### Calculated longitudinal speed of sound, lattice parameter c and lattice parameter b, crystals of space group Amm2

Below are longitudinal speed of sound, lattice parameter c and lattice parameter b for 7 crystals of space group Amm2. All numbers come from our own r2SCAN calculations in GPAW 26.7.0.

| crystal | longitudinal speed of sound (km/s) | c (Å) | b (Å) |
|---|---|---|---|
| ZnCd3Te3S | 3.467 | 12.4995 | 8.9277 |
| Mg3ZnTeSe2S | 4.549 | 11.8477 | 8.4287 |
| Ga2In2AsP3 | 5.245 | 11.5383 | 8.0818 |
| AlB3Sb4 | 5.517 | 11.0765 | 7.8023 |
| Si3Ge5 | 5.801 | 9.6910 | 9.6445 |
| Al2Ga2AsP3 | 6.609 | 11.0476 | 7.8273 |
| AlB3As4 | 7.024 | 10.1737 | 7.1505 |

The longitudinal speed of sound is highest for AlB3As4 (7.024 km/s) and lowest for ZnCd3Te3S (3.467 km/s). The table shows the lattice parameter c mostly running against the longitudinal speed of sound: higher longitudinal speed of sound, smaller lattice parameter c. Al2Ga2AsP3 and Si3Ge5 do not fit the tendency. With the higher longitudinal speed of sound (6.609 km/s against 5.801 km/s), Al2Ga2AsP3 still has the larger lattice parameter c (11.0476 Å against 9.6910 Å). Mean longitudinal speed of sound: 6.383 km/s for the 3 crystals that contain aluminium, 4.766 km/s for all others.